Surface energy and mean nearest-neighbour distance of films with (10-10) faces

Each of the 13 films with (10-10) faces in the table has its surface energy and mean nearest-neighbour distance listed, as calculated with PET-OMAD-S in UPET.

```
crystal,crystal structure,film,surface energy (J/m²),mean nearest-neighbour distance (Å)
AlN(10-10),wurtzite,5.4 Å,2.1,1.7980
RhB(10-10),NiAs type,11.6 Å,2.7,2.0623
MnBe2(10-10),P6_3/mmc,3.6 Å,3.2,2.0435
Zr2AlC(10-10),P6_3/mmc,14.2 Å,2.2,2.4080
BaAu5(10-10),P6/mmm,8.0 Å,1.1,2.8132
Sr5Mg(10-10),R32,6.0 Å,0.3,3.5428
MoN(10-10),P6_3/mmc,9.8 Å,1.8,2.1101
InP(10-10),wurtzite,10.8 Å,0.6,2.5077
ZnS(10-10),P6_3mc,10.9 Å,0.9,2.2390
ZnSe(10-10),wurtzite,6.9 Å,0.3,2.3681
Hf(10-10),hcp,16.4 Å,1.8,3.0670
VMoC2(10-10),R-3m,3.5 Å,2.6,1.9911
HgTe(10-10),P3_121,10.4 Å,0.2,2.7415
```

Of all entries, MnBe2(10-10) has the highest surface energy (3.2 J/m²) and HgTe(10-10) the lowest surface energy (0.2 J/m²). There is a tendency for the mean nearest-neighbour distance to be smaller in crystals whose surface energy is higher. Hf(10-10) and ZnSe(10-10) go against this. The surface energy is 1.8 J/m² for Hf(10-10) and 0.3 J/m² for ZnSe(10-10), while the mean nearest-neighbour distance is 3.0670 Å for Hf(10-10) and 2.3681 Å for ZnSe(10-10), so Hf(10-10) has the larger mean nearest-neighbour distance despite its higher surface energy. Likewise, RhB(10-10) has a higher surface energy than AlN(10-10) (2.7 J/m² and 2.1 J/m²), but the mean nearest-neighbour distance of RhB(10-10) is larger, at 2.0623 Å for RhB(10-10) against 1.7980 Å for AlN(10-10).